## Data set on germanium-doped crystals that contain silicon, with gap between filled and empty levels, change in volume per atom, substitution energy and distance to the site's neighbours

For 10 germanium-doped crystals that contain silicon, gap between filled and empty levels, change in volume per atom, substitution energy and distance to the site's neighbours were calculated with PBEsol in VASP and are given in the table.

| crystal | crystal structure | defect | gap between filled and empty levels (eV) | change in volume (%) | substitution energy (eV) | mean distance to neighbours (Å) |
|---|---|---|---|---|---|---|
| SnSiO4 | P-42_1m | Ge-doped, cell of 24 atoms | 2.164 | -3.089 | -0.2 | 1.92 |
| SiSn | zinc blende | Ge-doped, cell of 32 atoms | 0.310 | -1.453 | -0.1 | 2.44 |
| ZrBeSi | P6_3/mmc | Ge-doped, cell of 24 atoms | 0.000 | 0.460 | 0.2 | 2.17 |
| ZrTiPt2Si2 | Pmn2_1 | Ge-doped, cell of 24 atoms | 0.000 | 0.653 | 0.6 | 2.64 |
| CoSi | P2_13 | Ge-doped, cell of 32 atoms | 0.000 | 0.814 | 1.0 | 2.55 |
| ZrHfSi2O8 | I-4m2 | Ge-doped, cell of 36 atoms | 4.746 | 1.263 | 3.7 | 1.73 |
| ZnSiN2 | R3m | Ge-doped, cell of 28 atoms | 0.397 | 1.371 | 1.9 | 1.76 |
| Zn2SiSnO6 | P2_1/c | Ge-doped, cell of 40 atoms | 1.957 | 1.419 | 2.9 | 1.89 |
| Na2CdSiO4 | C222_1 | Ge-doped, cell of 32 atoms | 2.338 | 1.483 | 3.4 | 1.77 |
| SiO2 | P4_2/mnm | Ge-doped, cell of 24 atoms | 4.413 | 2.408 | 3.4 | 1.86 |

On the whole, a larger distance to the site's neighbours went with a smaller gap between filled and empty levels in this table. The comparison of Ge-doped SnSiO4 with Ge-doped ZnSiN2 ran the other way. With 1.92 Å against 1.76 Å, Ge-doped SnSiO4 had the larger distance to the site's neighbours, yet its gap between filled and empty levels of 2.164 eV was larger than the 0.397 eV of Ge-doped ZnSiN2.